Maximum gap near the Fermi level and maximum atomic spin moment across point defects in crystals that contain silicon

Logged here are 11 point defects in crystals that contain silicon with their maximum gap near the Fermi level and maximum atomic spin moment, computed at the r2SCAN level using VASP 6.6.1. These runs used structures relaxed previously with PBEsol.

| crystal | crystal structure | defect | max. gap near the Fermi level (eV) | max. spin moment of an atom (μB) |
|---|---|---|---|---|
| SiSn3O8 | Cmmm | Sn vacancy (site 1 of 2), cell of 23 atoms | 1.265 | 0.6 |
| Si5GeN8 | R-3m | Si vacancy (4-fold site), cell of 27 atoms | 1.663 | 0.5 |
| Si3Ge3N8 | P-6 | N vacancy (next to 3 Ge), cell of 27 atoms | 1.678 | 0.1 |
| HfSi5N8 | I-4 | N interstitial, cell of 29 atoms | 1.944 | 0.3 |
| Si7Ge5N16 | P1 | Sb-doped, cell of 28 atoms | 2.025 | 0.2 |
| MgSiN2 | Pna2_1 | N vacancy (site 2 of 2), cell of 31 atoms | 2.061 | 0.2 |
| Si3N4 | P6_3/m | 6.25% C | 2.573 | 0.4 |
| Si3Bi4O12 | I-43d | Si-on-Bi antisite, cell of 38 atoms | 2.588 | 0.3 |
| Hf2SiGeO8 | I-4m2 | 12.5% N | 2.939 | 0.6 |
| ZrHfSi2O8 | I-4m2 | Si vacancy (site 1 of 2), cell of 35 atoms | 3.646 | 0.8 |
| Si3GeO8 | P-4 | Al-doped, cell of 24 atoms | 5.425 | 0.2 |

The maximum gap near the Fermi level is largest for Al-doped Si3GeO8 (5.425 eV) and smallest for the Sn vacancy in SiSn3O8 (1.265 eV). In this table there is no clear relation between maximum gap near the Fermi level and maximum atomic spin moment. The 5 crystals that contain oxygen have a mean maximum gap near the Fermi level of 3.173 eV, against 1.991 eV for the others. With a maximum gap near the Fermi level of 1.663 eV, the Si vacancy in Si5GeN8 is very near the N vacancy in Si3Ge3N8 at 1.678 eV. The maximum atomic spin moment is another matter: 0.5 μB against 0.1 μB.